Band gap, effective electron mass and effective hole mass of crystals of four elements

We ran HLE17 calculations in VASP 6.6.1 for 8 crystals of four elements and report their band gap, effective electron mass and effective hole mass in the following table. The relaxation of the structures was carried out with r2SCAN, before the calculations reported here. The mean atomic mass is not a result of the calculations. It follows directly from the formula.

```json
[
  {"crystal": "Sc2AlIn2N5", "structure": "R-3m", "band gap (eV)": 1.81, "electron mass (mₑ)": 0.57, "hole mass (mₑ)": 0.734, "mean atomic mass (u)": 41.66},
  {"crystal": "AgAu3Bi4O8", "structure": "Imm2", "band gap (eV)": 2.15, "electron mass (mₑ)": 0.53, "hole mass (mₑ)": 1.895, "mean atomic mass (u)": 103.92},
  {"crystal": "YSc2In2N5", "structure": "R-3m", "band gap (eV)": 1.19, "electron mass (mₑ)": 0.46, "hole mass (mₑ)": 0.515, "mean atomic mass (u)": 47.85},
  {"crystal": "MgZnHgS3", "structure": "P3m1", "band gap (eV)": 1.78, "electron mass (mₑ)": 0.22, "hole mass (mₑ)": 0.589, "mean atomic mass (u)": 64.41},
  {"crystal": "Al3Ga2As4P", "structure": "Imm2", "band gap (eV)": 1.75, "electron mass (mₑ)": 0.12, "hole mass (mₑ)": 0.242, "mean atomic mass (u)": 55.11},
  {"crystal": "Al3In2As3P2", "structure": "R3m", "band gap (eV)": 1.18, "electron mass (mₑ)": 0.11, "hole mass (mₑ)": 0.285, "mean atomic mass (u)": 59.73},
  {"crystal": "AlInAsP", "structure": "P3m1", "band gap (eV)": 1.11, "electron mass (mₑ)": 0.11, "hole mass (mₑ)": 0.231, "mean atomic mass (u)": 61.92},
  {"crystal": "AlIn2As2P", "structure": "Cm", "band gap (eV)": 0.91, "electron mass (mₑ)": 0.07, "hole mass (mₑ)": 0.172, "mean atomic mass (u)": 72.91}
]
```

The largest effective electron mass belongs to Sc2AlIn2N5, at 0.57 mₑ. The smallest belongs to AlIn2As2P, at 0.07 mₑ. In most cases, the crystal with the larger effective electron mass also has the larger effective hole mass. Against the tendency, the effective hole mass of Sc2AlIn2N5 is smaller than that of AgAu3Bi4O8 (0.734 mₑ against 1.895 mₑ), even though Sc2AlIn2N5 has the larger effective electron mass (0.57 mₑ against 0.53 mₑ). Splitting the table helps here: 4 crystals contain arsenic, with a mean effective electron mass of 0.10 mₑ, while the other crystals average 0.45 mₑ.